The longitudinal speed of sound and Debye temperature of crystals that contain zinc

The following table gathers calculated longitudinal speed of sound and Debye temperature for 15 crystals that contain zinc. The calculations were performed in MACE at the MACE-MPA-0 level.

| crystal | structure | longitudinal speed of sound (km/s) | elastic Debye temperature (K) |
|---|---|---|---|
| Zn3Au | Cu3Au type | 3.3 | 184.14 |
| Zn3TeSeS | Imm2 | 4.1 | 245.01 |
| Sc3Zn2GaO8 | R-3m | 7.4 | 568.12 |
| MnZn2Al2Ni3 | P4/mmm | 5.2 | 362.69 |
| ZnCd2O3 | C2/m | 5.1 | 364.13 |
| Mg7ZnSe8 | Cmmm | 5.2 | 364.18 |
| CdZnS2 | I-42d | 4.5 | 271.11 |
| Zn4Cd3HgSe8 | R3m | 3.5 | 195.92 |
| Mg5ZnAl3GaO12 | Cm | 7.7 | 543.39 |
| MgZnCd2Te2Se2 | P1 | 3.5 | 190.42 |
| ZnHg2Se2S | Cm | 3.2 | 172.23 |
| ZnO | rock salt | 6.4 | 489.97 |
| Zn3CdHg2S6 | Cm | 4.0 | 234.94 |
| Mg3Zn2HgO6 | Cm | 5.3 | 357.31 |
| ZnNi3 | Cu3Au type | 5.4 | 410.55 |

No crystal in the table exceeds Mg5ZnAl3GaO12 in longitudinal speed of sound (7.7 km/s), and none falls below ZnHg2Se2S (3.2 km/s). There is a general tendency for the Debye temperature to be higher in those crystals whose longitudinal speed of sound is higher. Compare Mg3Zn2HgO6 with ZnCd2O3. With 5.3 km/s against 5.1 km/s, Mg3Zn2HgO6 has a higher longitudinal speed of sound, yet its Debye temperature of 357.31 K is lower than the 364.13 K of ZnCd2O3. For the other crystals the mean longitudinal speed of sound is 4.2 km/s, while for the 5 that contain oxygen it is 6.4 km/s.